The following values of the mean nearest-neighbour distance and minimum direct gap refer to 12 crystals that contain germanium and were obtained from r2SCAN+rVV10 calculations performed with VASP 6.6.1.

```
crystal            structure  mean nearest-neighbour distance (Å)  minimum direct gap (eV)
GeSb2S4                  R3m                                2.640                     0.24
Ge2P2Te5               P-3m1                                2.841                     0.28
TiGe             zinc blende                                2.513                     0.44
GeBiSbTe4               R-3m                                3.007                     0.61
InGe2SbTe5              P3m1                                2.946                     0.69
GeSnSeS               P2_1/m                                2.522                     1.15
GeSe                    P3m1                                2.549                     1.17
PtGeO2                  P4mm                                2.060                     1.23
GeH                    P-3m1                                1.535                     1.27
HfGeO3      cubic perovskite                                2.196                     2.14
GeBr4                  P-43m                                2.283                     2.64
LiTlGeF6               F-43m                                1.969                     5.17
```

The largest mean nearest-neighbour distance in the table belongs to GeBiSbTe4 (3.007 Å), the smallest to GeH (1.535 Å). The mean nearest-neighbour distance and the minimum direct gap tend to move in opposite directions: where the mean nearest-neighbour distance is larger, the minimum direct gap is mostly smaller. One departure from this pattern concerns GeBiSbTe4 and GeSb2S4. The mean nearest-neighbour distance of GeBiSbTe4 is larger (3.007 Å against 2.640 Å), while its minimum direct gap is larger (0.61 eV against 0.24 eV).